Crystals of two elements compared by band gaps

We calculate the band gaps of 7 crystals of two elements. We use PBE and run the calculations in ABINIT. The table below shows the results. All structures are first relaxed with r2SCAN+D3(BJ). Only then do we compute the values. The column of mean atomic mass needs no calculation. The formula determines it. Band gaps calculated with PBE are usually smaller than measured ones.

| crystal | structure | mean atomic mass (u) | band gap (eV) |
|---|---|---|---|
| SnS2 | CdI2 type | 60.9 | 1.384 |
| HfS2 | CdI2 type | 80.9 | 1.051 |
| MoS2 | R3m | 53.4 | 0.892 |
| BiI | C2/m | 167.9 | 0.708 |
| BiI | rock salt | 167.9 | 0.000 |
| BiI | CsCl type | 167.9 | 0.000 |
| BiI | P6_3/mmc | 167.9 | 0.000 |

- As a rule, a higher mean atomic mass comes with a smaller band gap. The rule is a tendency, not a law.
- An exception is SnS2 against MoS2. Its mean atomic mass is higher (60.9 u against 53.4 u), yet its band gap is larger (1.384 eV against 0.892 eV).
- The mean band gap is 1.109 eV for the 3 crystals that contain sulfur and 0.177 eV for all others.